The table below lists 10 crystals of three elements with their band gap, elastic constant C12 and elastic constant C44, all calculated with PBE in CP2K 2026.2.

| crystal | band gap (eV) | C12 (GPa) | C44 (GPa) |
|---|---|---|---|
| GaAuTe2 (R3m) | 0.000 | 46.10 | 12 |
| Si6SnPb (R3m) | 0.000 | 38.56 | 39 |
| MnPtSb (half-Heusler) | 0.000 | 88.49 | 37 |
| Al2CuRh (Heusler) | 0.000 | 142.14 | 94 |
| CdSiAs2 (I-42d) | 0.353 | 42.66 | 42 |
| KNbS3 (R3m) | 0.496 | 34.05 | 1 |
| TaRuSb (half-Heusler) | 0.655 | 128.95 | 69 |
| TiRuTe (half-Heusler) | 0.772 | 109.46 | 49 |
| SrAs2O6 (P-31m) | 2.872 | 91.79 | 42 |
| CaPbF4 (R-3m) | 4.600 | 53.84 | 35 |

- Broadly speaking, the crystals whose elastic constant C12 is higher are also the ones whose elastic constant C44 is higher.
- For MnPtSb against CdSiAs2 it works the other way: the higher elastic constant C12 belongs to MnPtSb (88.49 GPa against 42.66 GPa), but the elastic constant C44 of MnPtSb is lower (37 GPa against 42 GPa).
- GaAuTe2 is another exception: its elastic constant C12 is higher than that of Si6SnPb (46.10 GPa against 38.56 GPa), yet its elastic constant C44 is lower (12 GPa against 39 GPa).
- Of all the crystals listed, Al2CuRh has the highest elastic constant C12 at 142.14 GPa, while KNbS3 has the lowest at 34.05 GPa.